I calculated the minimum direct gaps of 10 crystals of four elements with HSE06 in VASP, and the table below lists the results. The crystal structures were relaxed beforehand with r2SCAN, not with the method used here. The mean atomic mass is not a result of the calculations. It follows directly from the formula.

| crystal | structure | minimum direct gap (eV) | mean atomic mass (u) |
|---|---|---|---|
| Al4GaSb2As3 | R3m | 0.87 | 65 |
| InB2As2P | P3m1 | 0.96 | 53 |
| CdPb4Te4S | R3m | 1.10 | 148 |
| Mg2Zn2TeS3 | P3m1 | 1.14 | 50 |
| CdPbTeSe | R3m | 1.33 | 132 |
| Al3B2As2P3 | R3m | 1.41 | 35 |
| Na2Mg2SbP | P4mm | 1.49 | 41 |
| Al5SbAs2P2 | Imm2 | 1.76 | 47 |
| Ti2SiGeO8 | Imm2 | 3.21 | 27 |
| Sc2TaNbO8 | P2 | 5.24 | 41 |

In this set the minimum direct gap is smallest for Al4GaSb2As3 (0.87 eV) and largest for Sc2TaNbO8 (5.24 eV). On the whole, the mean atomic mass is lower where the minimum direct gap is larger. Compare CdPb4Te4S with Al4GaSb2As3: the first has the larger minimum direct gap (1.10 eV against 0.87 eV) and still the higher mean atomic mass (148 u against 65 u). Another case that does not fit is CdPbTeSe compared with InB2As2P. The minimum direct gap of CdPbTeSe is larger (1.33 eV for CdPbTeSe, 0.96 eV for InB2As2P), while its mean atomic mass is higher (132 u for CdPbTeSe, 53 u for InB2As2P).